Calculated mean nearest-neighbour distance, Poisson's ratio and Young's modulus of crystals with the antifluorite structure

This table holds the mean nearest-neighbour distance, Poisson's ratio and Young's modulus of 9 crystals with the antifluorite structure. All values were computed in Quantum ESPRESSO at the LDA level.

```
crystal  mean nearest-neighbour distance (Å)  Poisson's ratio  Young's modulus (GPa)
Cs2Te                                   3.73           0.3670                  10.71
Rb2Te                                   3.58           0.3293                  15.48
Na2Te                                   3.08           0.2733                  31.23
Na2Se                                   2.88           0.2582                  41.78
Na2O                                    2.35           0.2401                  89.74
Li2S                                    2.41           0.1883                  86.35
Mg2Si                                   2.71           0.1756                 115.20
Mg2Ge                                   2.72           0.1714                 111.16
Li2O                                    1.95           0.1710                 185.92
```

The mean nearest-neighbour distance is largest for Cs2Te (3.73 Å) and smallest for Li2O (1.95 Å). Crystals with a higher Young's modulus mostly have a smaller mean nearest-neighbour distance, though not in every case. This does not hold for Mg2Si against Na2O. With 115.20 GPa its Young's modulus is higher than the 89.74 GPa of Na2O, but its mean nearest-neighbour distance is larger: 2.71 Å compared with 2.35 Å.